Below are mean nearest-neighbour distance and density of states near the Fermi level for 12 crystals of two elements. The values come from HSE12s calculations run in VASP 6.6.1.

| crystal | mean nearest-neighbour distance (Å) | DOS within 0.2 eV of the Fermi level (states/eV per atom) |
|---|---|---|
| Al2Ru (antifluorite) | 2.503 | 0.34 |
| TiP (rock salt) | 2.465 | 0.48 |
| TiSi (CsCl type) | 2.671 | 0.98 |
| HfBe2 (P6/mmm) | 2.348 | 0.41 |
| Al2Co (antifluorite) | 2.409 | 0.47 |
| Al2Ir (antifluorite) | 2.526 | 0.37 |
| NbSi2 (I4/mmm) | 2.664 | 0.24 |
| CoSi (CsCl type) | 2.389 | 0.12 |
| ScP (rock salt) | 2.657 | 0.08 |
| Al2Pt (antifluorite) | 2.550 | 0.33 |
| TiSi2 (I4/mmm) | 2.602 | 0.51 |
| WSi2 (I4/mmm) | 2.570 | 0.05 |

Here the mean nearest-neighbour distance varies without a clear connection to the density of states near the Fermi level. 2.671 Å for TiSi is the largest mean nearest-neighbour distance listed. The smallest is 2.348 Å, for HfBe2.